We calculated the net spin moment per atom and Fermi velocity of 7 crystals of space group Fm-3m with PBEsol in FLEUR. The results are collected in the table below. The crystal structures were relaxed beforehand with a different method, PBE. The mean atomic mass follows from the chemical formula alone, so it is not a calculated result.

| crystal | net moment per atom (μB) | mean Fermi velocity (×10⁵ m/s) | mean atomic mass (u) |
|---|---|---|---|
| Ni3Pt | 0.44 | 2.2 | 92.8 |
| Fe3Sn | 1.63 | 3.3 | 71.6 |
| Fe3Ge | 1.37 | 2.9 | 60.0 |
| GaFe3 | 1.54 | 2.5 | 59.3 |
| FeNi3 | 1.12 | 2.4 | 58.0 |
| Fe3Si | 1.23 | 2.4 | 48.9 |
| AlFe3 | 1.49 | 2.5 | 48.6 |

The largest net spin moment per atom in the table belongs to Fe3Sn (1.63 μB), and the smallest to Ni3Pt (0.44 μB). Crystals with a larger net spin moment per atom mostly have a higher Fermi velocity as well. This is a tendency, not a strict rule. The tendency does not hold for GaFe3 and Fe3Ge. For GaFe3, the net spin moment per atom is 1.54 μB and the Fermi velocity is 2.5 ×10⁵ m/s. For Fe3Ge, they are 1.37 μB and 2.9 ×10⁵ m/s. So GaFe3 has the larger net spin moment per atom but the lower Fermi velocity. The series Fe3Si 1.23 μB, Fe3Ge 1.37 μB, Fe3Sn 1.63 μB differs in one element only, which moves down a group of the periodic table. Along the series the net spin moment per atom increases at every step.